Take 13 crystals that contain nitrogen. Their elastic constant C44 and Poisson's ratio were worked out with PBE in GPAW 26.7.0, and that is what the table shows. The mean atomic mass isn't a result of the calculations. It follows directly from the formula.

```json
[
  {"crystal": "HfTiN2 (P4/mmm)", "C44 (GPa)": 135.51, "Poisson's ratio": 0.2395, "mean atomic mass (u)": 63.59},
  {"crystal": "Al2InAs2N (I-4m2)", "C44 (GPa)": 41.45, "Poisson's ratio": 0.3028, "mean atomic mass (u)": 55.44},
  {"crystal": "AlCuNCl (P3m1)", "C44 (GPa)": 18.08, "Poisson's ratio": 0.3406, "mean atomic mass (u)": 35.00},
  {"crystal": "Sn3N4 (Fd-3m)", "C44 (GPa)": 126.66, "Poisson's ratio": 0.2542, "mean atomic mass (u)": 58.88},
  {"crystal": "Hf5SiN8 (F-43m)", "C44 (GPa)": 109.92, "Poisson's ratio": 0.3009, "mean atomic mass (u)": 73.76},
  {"crystal": "LiZnN (half-Heusler)", "C44 (GPa)": 67.45, "Poisson's ratio": 0.2054, "mean atomic mass (u)": 28.78},
  {"crystal": "YSc2N3 (P-3m1)", "C44 (GPa)": 134.93, "Poisson's ratio": 0.1996, "mean atomic mass (u)": 36.81},
  {"crystal": "Ge3N4 (Fd-3m)", "C44 (GPa)": 214.24, "Poisson's ratio": 0.2087, "mean atomic mass (u)": 39.13},
  {"crystal": "YGaN2 (P-4m2)", "C44 (GPa)": 32.70, "Poisson's ratio": 0.3778, "mean atomic mass (u)": 46.66},
  {"crystal": "Ti2BrN (P-6m2)", "C44 (GPa)": 63.12, "Poisson's ratio": 0.2222, "mean atomic mass (u)": 47.41},
  {"crystal": "TaN (rock salt)", "C44 (GPa)": 58.27, "Poisson's ratio": 0.3411, "mean atomic mass (u)": 97.48},
  {"crystal": "ScInN2 (P3m1)", "C44 (GPa)": 47.74, "Poisson's ratio": 0.3354, "mean atomic mass (u)": 46.95},
  {"crystal": "InN (rock salt)", "C44 (GPa)": 119.22, "Poisson's ratio": 0.2521, "mean atomic mass (u)": 64.41}
]
```

- Of all the crystals here, the elastic constant C44 is highest for Ge3N4 (214.24 GPa) and lowest for AlCuNCl (18.08 GPa).
- Looking across the table, a higher Poisson's ratio tends to come with a lower elastic constant C44.
- An exception is HfTiN2: its Poisson's ratio is higher than that of LiZnN (0.2395 against 0.2054), yet its elastic constant C44 is higher (135.51 GPa against 67.45 GPa).
- For LiZnN and Ge3N4 the Poisson's ratio barely differs (0.2054, 0.2087), whereas the elastic constant C44 clearly does (67.45 GPa, 214.24 GPa).